We computed the density of states at the Fermi level, Debye temperature, elastic constant C44 and mean nearest-neighbour distance of 6 crystals of two elements with PBEsol in the unnamed code. The values are listed below.

| crystal | structure | DOS at the Fermi level (states/eV per atom) | elastic Debye temperature (K) | C44 (GPa) | mean nearest-neighbour distance (Å) |
|---|---|---|---|---|---|
| MoN | P6_3/mmc | 0.4 | 771.93 | 241.11 | 2.15 |
| SiGe | NiAs type | 0.4 | 323.76 | 42.11 | 2.61 |
| MnNi3 | Cu3Au type | 1.1 | 525.49 | 150.75 | 2.48 |
| MnTe | rock salt | 0.7 | 256.32 | 20.92 | 2.79 |
| TaC | zinc blende | 0.4 | 371.22 | 87.58 | 2.07 |
| MoSn2 | I4/mmm | 0.2 | 390.18 | 115.73 | 2.88 |

The Debye temperature is highest for MoN (771.93 K) and lowest for MnTe (256.32 K). Sorted by elastic constant C44 or by Debye temperature, the crystals stand in the same sequence, with no exceptions.